## How crystals of three elements compare in Young's modulus and Debye temperature

None of the numbers below were measured. The Young's modulus and Debye temperature of these 14 crystals of three elements were calculated with revPBE in GPAW.

```
crystal	structure	Young's modulus (GPa)	elastic Debye temperature (K)
GaAlN2	P-4m2	264	709
VAlFe2	Heusler	333	652
GaBP2	P3m1	176	584
LiZnP	half-Heusler	115	481
GaAlP2	P3m1	116	462
LiZnAs	half-Heusler	92	365
GaAlAs2	P3m1	95	343
Al2SbAs	P-4m2	83	324
Al2SbAs	P3m1	80	319
YNiBi	half-Heusler	117	272
InAlSb2	P-4m2	60	229
YPtBi	half-Heusler	102	217
RbPbI3	cubic perovskite	15	104
CsPbI3	cubic perovskite	16	103
```

Look down the table and a trend appears: crystals whose Debye temperature is higher usually have a Young's modulus that is higher. The trend does not hold for LiZnAs and YNiBi. With 365 K against 272 K, LiZnAs is the one whose Debye temperature is higher, but its Young's modulus is lower (92 GPa against 117 GPa).